### Crystals that contain nitrogen and their effective hole mass, band gap and effective electron mass

We have now calculated the effective hole mass, band gap and effective electron mass for 10 crystals that contain nitrogen, using PBE in VASP, and the results are collected in the table. All geometries come from an earlier relaxation with LDA. The mean atomic mass in the table follows from the formula alone, so no calculation was needed for it.

\begin{tabular}{lrrrr}
\hline
crystal & mean atomic mass (u) & hole mass (mₑ) & band gap (eV) & electron mass (mₑ) \\
\hline
Si2GeN4 (P1) & 26.4 & 1.48 & 4.0 & 0.48 \\
Si9Ge3N16 (P1) & 24.8 & 1.47 & 4.2 & 0.53 \\
Si3N4 (P31c) & 20.0 & 1.40 & 4.7 & 0.70 \\
Al4GaInN6 (P3m1) & 31.4 & 0.80 & 1.6 & 0.33 \\
Al4InBN6 (P3m1) & 26.5 & 0.79 & 1.4 & 0.49 \\
Si3Ge3N8 (Imm2) & 29.6 & 0.76 & 2.3 & 0.37 \\
YInN2 (R-3m) & 57.9 & 0.62 & 1.9 & 0.20 \\
ScInN2 (Pmmn) & 46.9 & 0.56 & 1.8 & 0.71 \\
B2PN (Cm) & 16.7 & 0.47 & 1.1 & 0.43 \\
ScGaInN3 (C2/m) & 45.3 & 0.47 & 1.5 & 0.20 \\
\hline
\end{tabular}

The band gap is largest for Si3N4 and smallest for B2PN, with values of 4.7 eV and 1.1 eV. Where the band gap is larger, the effective hole mass is usually larger too. A case that breaks the pattern is ScInN2 next to Al4InBN6. Its band gap is larger, 1.8 eV compared with 1.4 eV, and still its effective hole mass is smaller, 0.56 mₑ compared with 0.79 mₑ. Averaged over the 4 crystals that contain silicon, the band gap is 3.8 eV. The other crystals average 1.6 eV.